### Formation energy, volume per atom and density of crystals that contain silicon

The table holds formation energy, volume per atom and density for 11 crystals that contain silicon. The values come from PBE calculations run in the unnamed plane-wave code. Unlike the other columns, the mean atomic mass needs no calculation beyond the formula.

```
crystal      structure  formation energy (eV/atom)  volume per atom (Å³)  density (g/cm³)  mean atomic mass (u)
W4SiGe5           Imm2                      0.8315                  20.9            8.955                   113
Co2Ni2SiGe3         Pm                     -0.3235                  13.1            7.615                    60
Hf2Ti2VSi3          Pm                     -0.5006                  16.5            7.375                    73
TiCo4Mo5Si6       Amm2                     -0.4761                  13.2            7.337                    58
Ti2IrMoSi4          Pm                     -0.5104                  14.5            7.127                    62
SiGe3Sn4O16       Imm2                     -1.6516                  11.0            6.159                    41
TiMo2Si6          C222                     -0.5036                  13.7            5.485                    45
SiGe5Sn2          Ima2                      0.0756                  26.4            4.938                    79
TiSiSnC           P3m1                      0.6460                  18.3            4.693                    52
TiSiO4         P-42_1m                     -2.7316                   9.3            4.161                    23
YScSi2O7            C2                     -3.1886                  12.5            3.662                    27
```

The largest volume per atom in the table belongs to SiGe5Sn2 (26.4 Å³), the smallest to TiSiO4 (9.3 Å³). On the whole, sorting by mean atomic mass also sorts by volume per atom, with some departures. The tendency fails for Co2Ni2SiGe3 and TiMo2Si6. Although Co2Ni2SiGe3 has the higher mean atomic mass (60 u against 45 u), its volume per atom is smaller (13.1 Å³ against 13.7 Å³). The mean volume per atom is 10.9 Å³ among the 3 crystals that contain oxygen and 17.1 Å³ among the rest.

Calculations of this kind do not show whether all of these crystals can be made. Some exist only on paper.